Crystals of space group Immm that contain boron, with density of states near the Fermi level, lattice parameter a and density

Listed: density of states near the Fermi level, lattice parameter a and density of 9 crystals of space group Immm that contain boron, computed with r2SCAN in the unnamed plane-wave code.

<table>
<tr><th>crystal</th><th>DOS within 0.2 eV of the Fermi level (states/eV per atom)</th><th>a (Å)</th><th>density (g/cm³)</th></tr>
<tr><td>PdW2B2</td><td>0.294</td><td>3.221</td><td>14.56</td></tr>
<tr><td>NiW2B2</td><td>0.289</td><td>3.189</td><td>14.54</td></tr>
<tr><td>CoW2B2</td><td>0.464</td><td>3.168</td><td>14.65</td></tr>
<tr><td>ThCr2B6</td><td>0.317</td><td>3.106</td><td>7.84</td></tr>
<tr><td>LaCr2B6</td><td>0.422</td><td>3.088</td><td>5.95</td></tr>
<tr><td>YCr2B6</td><td>0.413</td><td>3.064</td><td>5.23</td></tr>
<tr><td>Co2MoB4</td><td>0.255</td><td>3.013</td><td>7.53</td></tr>
<tr><td>WB4</td><td>0.077</td><td>2.976</td><td>8.83</td></tr>
<tr><td>MoB4</td><td>0.076</td><td>2.963</td><td>5.44</td></tr>
</table>

The largest lattice parameter a is found for PdW2B2 (3.221 Å), the smallest for MoB4 (2.963 Å). Where the density is higher, the lattice parameter a is usually larger as well.

The trend is not followed by WB4 and LaCr2B6. The density of WB4 is higher (8.83 g/cm³, against 5.95 g/cm³ for LaCr2B6), while the lattice parameter a of WB4, at 2.976 Å, is smaller than the 3.088 Å of LaCr2B6. Averaged over the 4 crystals that contain tungsten, the lattice parameter a is 3.139 Å. Over the remaining crystals it is 3.047 Å.